The table lists the band gap and density of 10 crystals of 5 elements, calculated with PBEsol in GPAW. Band gaps calculated with PBEsol are usually smaller than measured ones.

```
crystal         structure  band gap (eV)  density (g/cm³)
V2FeCoNi6Pd6        I-42m          0.000            10.09
ZrHfCo4Si2Ge2        Amm2          0.000             8.60
TiCrCoNiSb2           R3m          0.000             7.77
CdSn2PbTe3Se         Pmmm          0.000             7.25
Nb4ZnAl6Ag2Si3       Pmm2          0.000             6.02
Ba2SrCaTi4O12      I4/mmm          1.814             5.38
RbAg3IBrCl2        P4/mmm          0.388             5.29
TiSn3Te2Se2S4          Cm          0.000             5.10
Rb3Ge3I6BrCl2          Cm          0.466             4.23
CsKInAgCl6       P4_2/mmc          0.742             3.64
```

The density ranges from 3.64 g/cm³ for CsKInAgCl6 to 10.09 g/cm³ for V2FeCoNi6Pd6. The table shows a tendency for the density to decrease as the band gap increases. The tendency does not hold between Ba2SrCaTi4O12 and TiSn3Te2Se2S4: the band gap is 1.814 eV for Ba2SrCaTi4O12 and 0.000 eV for TiSn3Te2Se2S4, but the density is 5.38 g/cm³ for Ba2SrCaTi4O12 and 5.10 g/cm³ for TiSn3Te2Se2S4, so Ba2SrCaTi4O12 has the higher density. Averaged over the 3 crystals that contain cobalt, the density is 8.82 g/cm³, compared with 5.27 g/cm³ for the rest.